## Calculated surface energy, maximum atomic spin moment and work function, films that contain nickel

Calculated values of surface energy, maximum atomic spin moment and work function for 10 films that contain nickel are given below. All runs used PBE in SIESTA.

\begin{tabular}{lrrrrr}
\hline
crystal & crystal structure & film & surface energy (J/m²) & max. spin moment of an atom (μB) & work function (eV) \\
\hline
Fe2Ni(110) & I4/mmm & 7.0 Å & 2.595 & 2.96 & 4.09 \\
Ni3Pd(100) & Pmmn & 4.2 Å & 1.914 & 0.77 & 4.81 \\
FeNi(100) & P4/nmm & 6.2 Å & 2.769 & 3.02 & 3.79 \\
Ni2Rh3(100) & C2/m & 3.8 Å & 2.339 & 0.88 & 4.57 \\
NiPt(101) & P4/mmm & 4.3 Å & 1.993 & 0.84 & 5.13 \\
NiAu(110) & P4/mmm & 4.2 Å & 1.596 & 0.59 & 4.94 \\
NiPd(100) & C2/m & 17.4 Å & 1.708 & 0.88 & 4.88 \\
Ni3Pt(111) & Cu3Au type & 8.4 Å & 2.088 & 0.79 & 4.92 \\
MnCo2Ni(110) & Pmm2 & 8.2 Å & 2.282 & 3.70 & 4.40 \\
NiMoSi(110) & half-Heusler & 5.9 Å & 1.651 & 0.00 & 4.14 \\
\hline
\end{tabular}

The maximum atomic spin moment was largest for MnCo2Ni(110) (3.70 μB) and smallest for NiMoSi(110) (0.00 μB). A higher surface energy tended to go with a larger maximum atomic spin moment in this table. Ni3Pt(111) and NiPd(100) were one exception. Although Ni3Pt(111) had the higher surface energy (2.088 J/m², against 1.708 J/m² for NiPd(100)), its maximum atomic spin moment of 0.79 μB was smaller than the 0.88 μB of NiPd(100).